# Crystals of three elements: calculated minimum direct gaps

The minimum direct gaps of 14 crystals of three elements were obtained from WC calculations performed with FLEUR and are collected in the table. The geometries used were obtained from a preceding relaxation with PBE. Unlike the other quantities, the mean atomic mass follows from the composition alone and was not obtained from the calculations.

```
crystal         structure  mean atomic mass (u)  minimum direct gap (eV)
Sc2GaN3            I4/mmm                    34                    0.469
Zn4HgS5               R3m                    62                    0.706
MgCdTe2               R3m                    98                    1.111
K2CuSb               Cmcm                    66                    1.245
MgZnO2               P3m1                    30                    1.637
SnSiO4           I4_1/amd                    35                    1.854
SrMg2P2             P-3m1                    40                    2.068
BaCaO2             P4/mmm                    52                    2.153
PbZrO3             I4/mcm                    69                    2.233
CaSnO3   cubic perovskite                    41                    2.269
RbLuSe2              R-3m                   105                    2.412
Zn3CdF8             Pm-3m                    38                    3.037
SrClF              P4/nmm                    47                    5.778
CaMgF4             P4/mmm                    23                    6.183
```

No clear relation between the mean atomic mass and the minimum direct gap is apparent in this table. Of all entries, CaMgF4 has the largest minimum direct gap and Sc2GaN3 the smallest, with 6.183 eV and 0.469 eV respectively. A mean minimum direct gap of 4.999 eV is obtained for the 3 crystals that contain fluorine, compared with 1.651 eV for the rest.